We calculated the effective electron mass, mean nearest-neighbour distance and band gap of 10 crystals of three elements with PBEsol, using VASP, and collected the results in the table below.

| crystal | structure | electron mass (mₑ) | mean nearest-neighbour distance (Å) | band gap (eV) |
|---|---|---|---|---|
| Li3PO4 | I4/mmm | 1.05 | 1.7999 | 2.538 |
| LiAgH2 | Pmn2_1 | 0.25 | 1.8328 | 1.576 |
| Li2TeO4 | Cmcm | 0.53 | 1.8835 | 2.018 |
| ZnCr2O4 | spinel | 1.09 | 1.9752 | 0.785 |
| Ca3Mn2O7 | Cmcm | 1.11 | 1.9813 | 0.385 |
| HfPbO3 | I4/m | 0.38 | 2.0132 | 2.255 |
| LiAgS2 | Pnnm | 0.46 | 2.4331 | 0.378 |
| LiInSe2 | P-4m2 | 0.15 | 2.5331 | 1.180 |
| Ge2Bi2Se5 | Cm | 0.13 | 2.6576 | 0.321 |
| Ge2Pb3Te5 | R-3m | 0.11 | 3.0717 | 0.468 |

Of all entries, Li3PO4 has the largest band gap (2.538 eV) and Ge2Bi2Se5 the smallest band gap (0.321 eV). Ordering the crystals by rising band gap puts them roughly in order of falling mean nearest-neighbour distance. The tendency does not hold for LiInSe2 and Ca3Mn2O7. With 1.180 eV, LiInSe2 has a larger band gap than Ca3Mn2O7 (0.385 eV), while its mean nearest-neighbour distance, 2.5331 Å, is larger than that of Ca3Mn2O7 (1.9813 Å). Likewise, HfPbO3 has a larger band gap than LiAgH2, at 2.255 eV against 1.576 eV, and still a larger mean nearest-neighbour distance, at 2.0132 Å against 1.8328 Å. The mean band gap is 1.596 eV among the 5 crystals that contain oxygen and 0.785 eV among the others.